Calculated ionisation energy, band gap and electron affinity for films with (11-20) faces

The following ionisation energy, band gap and electron affinity of 15 films with (11-20) faces were calculated with GPAW 26.7.0 at the PBE0@PBE level. Before these calculations, all structures had been relaxed with PBE.

```
crystal,crystal structure,film,ionisation energy (eV),band gap (eV),electron affinity (eV)
CsLaNF(11-20),R3m,3.9 Å,3.26,2.50,0.758
NaYF4(11-20),R-3m,5.9 Å,10.26,8.84,1.421
SrMg2N2(11-20),P-3m1,7.3 Å,4.51,2.30,2.211
AlN(11-20),wurtzite,9.4 Å,7.14,4.91,2.229
Na2TaNbO6(11-20),R-3,11.1 Å,7.98,5.37,2.612
Zn2TeSe(11-20),R3m,4.2 Å,6.63,3.94,2.681
Ga3AlAs4(11-20),P3m1,4.1 Å,6.34,3.24,3.096
MgZnSe2(11-20),P3m1,8.3 Å,7.11,3.99,3.118
AlAs(11-20),wurtzite,16.2 Å,6.08,2.84,3.237
CdHgS2(11-20),R3m,4.2 Å,6.79,3.18,3.613
Al4SbAs2P(11-20),–,"8 Å, Sb at the surface",5.86,2.22,3.646
Cd2TeS(11-20),R3m,8.9 Å,6.43,2.75,3.671
Pb2SeS(11-20),R-3m,10.8 Å,5.18,1.24,3.934
BaSb2O6(11-20),P-31m,10.8 Å,8.75,4.63,4.121
AgBiAsI(11-20),P3m1,8.5 Å,5.85,1.70,4.151
```

Where the ionisation energy is higher, the band gap is mostly larger too. The tendency does not hold for AgBiAsI(11-20) and CsLaNF(11-20). With a higher ionisation energy (5.85 eV against 3.26 eV), AgBiAsI(11-20) still has a smaller band gap (1.70 eV against 2.50 eV). The band gap of NaYF4(11-20), 8.84 eV, is the largest band gap listed, while that of Pb2SeS(11-20), 1.24 eV, is the smallest band gap.